# Films with (11-20) faces and their work function and mean nearest-neighbour distance

The work function and mean nearest-neighbour distance given here for 16 films with (11-20) faces are calculated values, obtained with PBE in GPAW 26.7.0.

| crystal | crystal structure | film | work function (eV) | mean nearest-neighbour distance (Å) |
|---|---|---|---|---|
| BaGaCu2(11-20) | R-3m | 8.7 Å | 3.04 | 2.672 |
| Hf(11-20) | hcp | 6.4 Å | 3.15 | 3.023 |
| HfNbCN(11-20) | R3m | 6.4 Å | 3.59 | 2.117 |
| GaInBi2(11-20) | R-3m | 6.4 Å | 3.97 | 2.934 |
| VN(11-20) | WC type | 6.9 Å | 4.07 | 1.992 |
| Zn(11-20) | hcp | 9.2 Å | 4.20 | 2.569 |
| MoC(11-20) | WC type | 10.2 Å | 4.21 | 2.137 |
| MnCoS2(11-20) | R-3m | 5.3 Å | 4.32 | 2.277 |
| CoCu(11-20) | WC type | 3.7 Å | 4.47 | 2.357 |
| WC(11-20) | WC type | 7.3 Å | 4.65 | 2.126 |
| IrRu(11-20) | WC type | 5.5 Å | 4.72 | 2.575 |
| SiPbC2(11-20) | P3m1 | 8.6 Å | 4.72 | 2.006 |
| As(11-20) | – | 10 Å, As at the surface | 4.75 | 2.432 |
| CrSi(11-20) | P6_3/mmc | 8.3 Å | 4.80 | 2.337 |
| SiC2(11-20) | P3m1 | 4.4 Å | 4.94 | 1.646 |
| Cd2SeS(11-20) | R-3m | 6.0 Å | 5.03 | 2.727 |

With 3.023 Å, the mean nearest-neighbour distance of Hf(11-20) is the largest in the table. That of SiC2(11-20), 1.646 Å, is the smallest. No clear relation between the work function and the mean nearest-neighbour distance is apparent in this table.